Below are 6 crystals that contain sulfur. We calculated their band gaps with LDA, using GPAW. We did not relax the structures with the same method. The relaxation was done before, with PBEsol. No calculation is needed for the mean atomic mass. The formula gives it.

```
crystal            band gap (eV)  mean atomic mass (u)
HfWS4 (Cmmm)                 0.0                  81.8
SnS (rock salt)              0.0                  75.4
CaW2PbS6 (P4/mmm)            0.0                  80.7
Nb2B2S7O (Cm)                0.3                  37.3
Y2MoGeS8 (I-4m2)             0.7                  50.2
VTl3SeS3 (R3m)               1.5                 104.9
```

Band gap and mean atomic mass seem unrelated in this set of crystals. Neither follows the other in a clear way.